We consider 13 sheets that contain tin. Their electron affinity, ionisation energy and minimum direct gap, given in the table, are results of HSE06 calculations carried out in VASP 6.6.1. The structures on which these results rest had been relaxed with PBE beforehand.

```
crystal     electron affinity (eV)  ionisation energy (eV)  minimum direct gap (eV)
CdSnBr6                      5.027                   8.085                      3.1
ZnSnBr6                      5.023                   8.068                      3.1
HgSnBr6                      5.018                   7.914                      2.9
GeSn2S6                      5.177                   7.270                      2.4
ZrSn3S8                      5.665                   7.298                      2.1
Sn2SeS3                      5.115                   7.089                      1.9
ZrSn2S6                      5.702                   7.540                      1.9
Mg2SnTeSe6                   4.407                   5.970                      1.6
GeSn2Se6                     5.306                   6.435                      1.5
Sn2Se3S                      5.275                   6.699                      1.5
GeSnSe2S2                    5.465                   6.466                      1.1
PtSnTe4                      4.840                   5.235                      0.9
Zr2PtSnSe8                   5.190                   6.122                      0.9
```

A general tendency may be observed here: the higher the ionisation energy, the larger, as a rule, the minimum direct gap. Consider, as a counterexample, GeSnSe2S2 and Mg2SnTeSe6. The ionisation energy is 6.466 eV for GeSnSe2S2 and 5.970 eV for Mg2SnTeSe6, whereas the minimum direct gap is 1.1 eV and 1.6 eV, so the minimum direct gap of GeSnSe2S2 is smaller despite its higher ionisation energy. Consider, too, ZrSn2S6 and GeSn2S6. Here ZrSn2S6 has the higher ionisation energy, 7.540 eV against 7.270 eV, while its minimum direct gap of 1.9 eV is smaller than that of GeSn2S6 (2.4 eV).